I calculated the change in volume per atom and distance to the site's neighbours of 13 cadmium-doped crystals with r2SCAN+rVV10. The program used was the unnamed code. The results are collected in the table.

```
crystal	crystal structure	defect	change in volume (%)	mean distance to neighbours (Å)
BP	zinc blende	Cd-doped, cell of 54 atoms	3.30	2.2986
Cu2ZnSnS4	I-42m	Cd-doped, cell of 40 atoms	2.59	2.5108
Ga2S3	Cc	Cd-doped, cell of 30 atoms	1.48	2.4991
AlGa5N6	P3m1	Cd-doped, cell of 48 atoms	1.45	2.1430
GaSb	zinc blende	Cd-doped, cell of 54 atoms	0.55	2.7316
Ge	P6_3/mmc	Cd-doped, cell of 72 atoms	0.55	2.5417
TiAg	P4/nmm	Cd-doped, cell of 32 atoms	0.49	2.9239
CaAl2	cubic Laves	Cd-doped, cell of 48 atoms	0.48	2.8606
Ga2In2Se3S	P3m1	Cd-doped, cell of 32 atoms	0.35	2.6477
Ti2In5	P4/mbm	Cd-doped, cell of 28 atoms	-0.08	3.0343
Nb3Sn	Pm-3n	Cd-doped, cell of 32 atoms	-0.16	2.9651
InAs	wurtzite	Cd-doped, cell of 36 atoms	-0.20	2.6221
InSe	P6_3/mmc	Cd-doped, cell of 32 atoms	-0.72	2.6687
```

Crystals with a larger change in volume per atom tend to have a smaller distance to the site's neighbours. This is a general trend and not a strict rule. The trend does not hold for Cd-doped TiAg and Cd-doped InAs. Cd-doped TiAg has a change in volume per atom of 0.49 %, while Cd-doped InAs has -0.20 %. However, Cd-doped TiAg has a distance to the site's neighbours of 2.9239 Å, which is larger than the 2.6221 Å of Cd-doped InAs. Another case is Cd-doped Ti2In5 compared with Cd-doped InSe. Here Cd-doped Ti2In5 has -0.08 % for the change in volume per atom and Cd-doped InSe has -0.72 %. For the distance to the site's neighbours, the value of Cd-doped Ti2In5 is 3.0343 Å and that of Cd-doped InSe is 2.6687 Å. This means that Cd-doped Ti2In5 has the larger change in volume per atom but a larger distance to the site's neighbours.